Crystals of space group I4/mmm: elastic constant C33 and Drude plasma energy

Calculated elastic constant C33 and Drude plasma energy of 6 crystals of space group I4/mmm are given below. Method: PBE. Program: GPAW. Mean atomic mass is fixed by the formula and is not a calculated quantity.

| crystal | C33 (GPa) | mean atomic mass (u) | Drude plasma energy (eV) |
|---|---|---|---|
| WMo2 | 476 | 125.2 | 7.9 |
| TaMo2 | 403 | 124.3 | 6.8 |
| In | 36 | 114.8 | 10.2 |
| NbMo2 | 394 | 94.9 | 7.2 |
| TaAl3 | 276 | 65.5 | 1.9 |
| HfAl3 | 208 | 64.9 | 4.8 |

Of the crystals listed, WMo2 has the highest elastic constant C33 and In the lowest. Crystals with a higher elastic constant C33 mostly have a higher mean atomic mass as well. TaAl3 and In depart from this. The elastic constant C33 of TaAl3 is higher (276 GPa against 36 GPa), but its mean atomic mass is lower (65.5 u against 114.8 u). Of the crystals listed, 3 contain molybdenum. Their mean elastic constant C33 is 424 GPa, against 173 GPa for the others.